# Effective hole mass and density of crystals of four elements

Below you will find 11 crystals of four elements, each with its effective hole mass and density as calculated in the unnamed code with r2SCAN+rVV10.

```json
[
  {"crystal": "La2ZrPbO6", "structure": "R32", "hole mass (mₑ)": 2.086, "density (g/cm³)": 6.487},
  {"crystal": "CaZrAl2O6", "structure": "R32", "hole mass (mₑ)": 1.003, "density (g/cm³)": 4.792},
  {"crystal": "La2ScGaO6", "structure": "C2/m", "hole mass (mₑ)": 1.241, "density (g/cm³)": 6.538},
  {"crystal": "ThPbI2Br4", "structure": "Cc", "hole mass (mₑ)": 0.698, "density (g/cm³)": 5.420},
  {"crystal": "BaTi2PbO6", "structure": "Pmm2", "hole mass (mₑ)": 0.613, "density (g/cm³)": 7.072},
  {"crystal": "ThZrTiO6", "structure": "Cm", "hole mass (mₑ)": 1.562, "density (g/cm³)": 6.290},
  {"crystal": "La2ScAlO6", "structure": "C2/m", "hole mass (mₑ)": 1.476, "density (g/cm³)": 6.188},
  {"crystal": "Mg2ZnSn5O8", "structure": "Pmm2", "hole mass (mₑ)": 1.827, "density (g/cm³)": 5.278},
  {"crystal": "MgZn2Sn5O8", "structure": "Pmm2", "hole mass (mₑ)": 1.481, "density (g/cm³)": 5.530},
  {"crystal": "ZrAl2PbO6", "structure": "R32", "hole mass (mₑ)": 1.252, "density (g/cm³)": 7.174},
  {"crystal": "BaCaTi2O6", "structure": "Pmm2", "hole mass (mₑ)": 1.245, "density (g/cm³)": 5.051}
]
```

I could not find any clear connection between the effective hole mass and the density in these crystals. The 4 crystals that contain lead have a mean density of 6.538 g/cm³, the others one of 5.667 g/cm³. The density is highest for ZrAl2PbO6 (7.174 g/cm³) and lowest for CaZrAl2O6 (4.792 g/cm³).